**Formation energy, mean nearest-neighbour distance and density of crystals of space group R3m**

For 8 crystals of space group R3m, the following table gives the formation energy, mean nearest-neighbour distance and density as calculated with PBEsol in GPAW. The mean atomic mass is fixed by the formula, so it is not a calculated result like the rest.

```
crystal   formation energy (eV/atom)  mean nearest-neighbour distance (Å)  mean atomic mass (u)  density (g/cm³)
TiCdP2                        −0.212                                2.370                    56            4.053
AsP                            0.025                                2.434                    53            4.810
SbAsTe2S                       0.025                                2.788                    97            6.192
HgZnTe2                       −0.265                                2.674                   130            6.979
TiBiO3                        −2.060                                2.035                    61            8.156
Sn5Bi3                         0.027                                3.101                   153            8.588
AuBiSeO                       −0.260                                2.486                   125           10.891
La2CeIr9                      −0.489                                2.738                   179           16.627
```

Looking down the density column, the largest value belongs to La2CeIr9 (16.627 g/cm³) and the smallest to TiCdP2 (4.053 g/cm³). As a rule of thumb, the density tends to be higher where the mean atomic mass is higher. There are exceptions. Not all crystals follow this pattern. The mean atomic mass is higher for TiCdP2 (56 u) than for AsP (53 u), whereas the density of TiCdP2 (4.053 g/cm³) is lower than that of AsP (4.810 g/cm³). Why is TiCdP2 less dense than AsP when its atoms are heavier? They take up more room, with a volume per atom of 22.77 Å³ against 18.28 Å³. Density is the mean atomic mass divided by the volume per atom, and the difference in volume outweighs the difference in mass.